### The lattice parameter a and shear modulus of crystals with the fluorite structure from calculation

Below are the lattice parameter a and shear modulus of 12 crystals with the fluorite structure, all calculated with PBE using SIESTA 5.4.2.

| crystal | a (Å) | shear modulus (GPa) |
|---|---|---|
| HfO2 | 5.0941 | 131 |
| ZrO2 | 5.1300 | 110 |
| TiO2 | 4.8384 | 73 |
| CoSi2 | 5.3792 | 66 |
| SnO2 | 5.1927 | 59 |
| BaF2 | 6.2402 | 27 |
| PbF2 | 6.0216 | 20 |
| CuSn2 | 6.5163 | 15 |
| BaCl2 | 7.3826 | 12 |
| BaBr2 | 7.7667 | 9 |
| AuBi2 | 7.1198 | 9 |
| BaI2 | 8.3417 | 7 |

Of the crystals in the table, BaI2 has the largest lattice parameter a, at 8.3417 Å, and TiO2 has the smallest lattice parameter a, at 4.8384 Å. Where the lattice parameter a is larger, the shear modulus is mostly lower. HfO2 does not follow this: its lattice parameter a is larger than that of TiO2 (5.0941 Å against 4.8384 Å), yet its shear modulus is higher (131 GPa against 73 GPa). Although HfO2 and SnO2 match closely in lattice parameter a (5.0941 Å against 5.1927 Å), their shear modulus is clearly different (131 GPa against 59 GPa). For the crystals that contain oxygen, 4 in all, the mean lattice parameter a comes to 5.0638 Å, against 6.8460 Å for the remaining ones.